Phosphorus-doped crystals, calculated substitution energy and maximum gap near the Fermi level

The table lists substitution energy and maximum gap near the Fermi level for 9 phosphorus-doped crystals, calculated with PBEsol in VASP 6.6.1.

| crystal | crystal structure | defect | substitution energy (eV) | max. gap near the Fermi level (eV) |
|---|---|---|---|---|
| ScAl5N6 | C2/m | P-doped, cell of 36 atoms | 5.357 | 2.101 |
| Mg4Te3Se | P-4m2 | P-doped, cell of 32 atoms | 2.697 | 1.755 |
| Al2O3 | R3m | P-doped, cell of 35 atoms | 8.644 | 1.436 |
| TaAlO4 | C2/m | P-doped, cell of 36 atoms | 8.499 | 1.296 |
| CaC2 | C2/c | P-doped, cell of 24 atoms | 0.677 | 1.210 |
| Si2SnO6 | C2 | P-doped, cell of 36 atoms | 6.104 | 1.113 |
| SrCu2S2 | I4/mmm | P-doped, cell of 25 atoms | 1.371 | 0.662 |
| Al2SbAs | P-4m2 | P-doped, cell of 32 atoms | -0.918 | 0.610 |
| Si3Ge2 | Cm | P-doped, cell of 30 atoms | 0.296 | 0.490 |

A higher substitution energy is mostly found in crystals whose maximum gap near the Fermi level is larger. P-doped ScAl5N6 does not fit this trend. Its maximum gap near the Fermi level is larger than that of P-doped Al2O3 (2.101 eV against 1.436 eV), yet its substitution energy is lower (5.357 eV against 8.644 eV).

P-doped Mg4Te3Se and P-doped TaAlO4 likewise go against the tendency. The maximum gap near the Fermi level of P-doped Mg4Te3Se is larger (1.755 eV against 1.296 eV), and still its substitution energy is lower (2.697 eV against 8.499 eV). P-doped Al2O3 has the highest substitution energy in the table, 8.644 eV, and P-doped Al2SbAs the lowest, -0.918 eV.